Table of Fermi velocity and density of states near the Fermi level for crystals that contain lead

This table contains 12 crystals that contain lead. Their Fermi velocity and density of states near the Fermi level were computed with LDA in GPAW 26.7.0. Relaxation of the crystal structures had been carried out with PBE before these calculations. The column of mean atomic mass is taken from the formulae and does not depend on the calculations.

```
crystal     structure  mean Fermi velocity (×10⁵ m/s)  DOS within 0.2 eV of the Fermi level (states/eV per atom)  mean atomic mass (u)
GePb      zinc blende                             8.1                                                       0.20                139.91
GeSnPbC          Pmm2                             6.0                                                       0.38                102.64
SiGe2Pb          P3m1                             4.5                                                       0.16                 95.14
SnPb            I-4m2                            11.5                                                       0.59                162.95
HgPbBiAs          R3m                             4.2                                                       0.50                172.92
AlPb3           P-6m2                             9.3                                                       0.59                162.15
CdPbSeS        P4/mmm                             6.4                                                       0.16                107.66
Zn2PbSb            Pm                             9.3                                                       0.41                114.93
GePb2C           P3m1                             3.9                                                       0.44                124.76
TaPbSe2         P-6m2                             5.1                                                       0.43                136.52
SiPb3             R3m                             5.6                                                       0.30                162.42
Zn2PbBi            Pm                             9.3                                                       0.42                136.73
```

Among the crystals listed, SnPb has the highest Fermi velocity, at 11.5 ×10⁵ m/s, and GePb2C the lowest, at 3.9 ×10⁵ m/s. No consistent connection is found here between Fermi velocity and mean atomic mass.